## Crystals that contain ruthenium compared by density, mean nearest-neighbour distance and formation energy

The table lists density, mean nearest-neighbour distance and formation energy for 16 crystals that contain ruthenium, calculated with MACE-MPA-0 in MACE. The mean atomic mass is taken from the formula, not computed.

```
crystal             mean atomic mass (u)  density (g/cm³)  mean nearest-neighbour distance (Å)  formation energy (eV/atom)
RuW (Amm2)                           142            15.80                               2.6886                       0.074
PtRu2 (R32)                          132            15.41                               2.7030                       0.061
Zn2FeRu3Pb2 (I4mm)                   113            11.48                               2.6628                       0.347
Ti3Ta2Ru5 (P2/m)                     101            11.17                               2.6742                      -0.600
TiNb2Ru3 (P-3m1)                      89             9.54                               2.7041                      -0.364
LaRu2P2 (I4/mmm)                      81             7.61                               2.5267                      -1.059
NiRu (P3m1)                           80            10.53                               2.5551                       0.127
Zr3CoRuWSi3 (Pm)                      78             8.14                               2.5420                      -0.784
IrRu3Si4 (Pm)                         76             9.08                               2.4471                      -0.642
RuPbO3 (I4/mcm)                       71             9.28                               2.1327                      -1.085
Co3Ni2Ru (Pmmm)                       66             9.45                               2.4576                       0.091
CrRuWN3 (P3m1)                        63            10.70                               2.0554                      -0.079
ZrRu2PbO6 (P4/mmm)                    60             8.08                               2.1096                      -1.283
Co3RuSi4 (R3)                         49             7.09                               2.3246                      -0.606
KLaTiRuO6 (P4mm)                      42             5.63                               2.0976                      -2.530
Co3NiRuSi10 (Imm2)                    41             5.07                               2.3279                      -0.432
```

Crystals with a higher density tend to have a higher formation energy. The tendency fails for RuPbO3 compared with Co3NiRuSi10. Its density is higher (9.28 g/cm³ against 5.07 g/cm³), but its formation energy is lower (-1.085 eV/atom against -0.432 eV/atom). A further exception is Ti3Ta2Ru5 compared with Co3Ni2Ru. The density of Ti3Ta2Ru5 (11.17 g/cm³) is higher than that of Co3Ni2Ru (9.45 g/cm³), but its formation energy (-0.600 eV/atom) is lower than that of Co3Ni2Ru (0.091 eV/atom). Crystals that contain oxygen (3 in the table) average -1.633 eV/atom in formation energy, while the others average -0.297 eV/atom. Close in density (9.28 g/cm³, 9.45 g/cm³), RuPbO3 and Co3Ni2Ru are clearly apart in formation energy (-1.085 eV/atom, 0.091 eV/atom).

Such calculations cannot tell whether all of these crystals can be prepared. Some of them are known only on paper.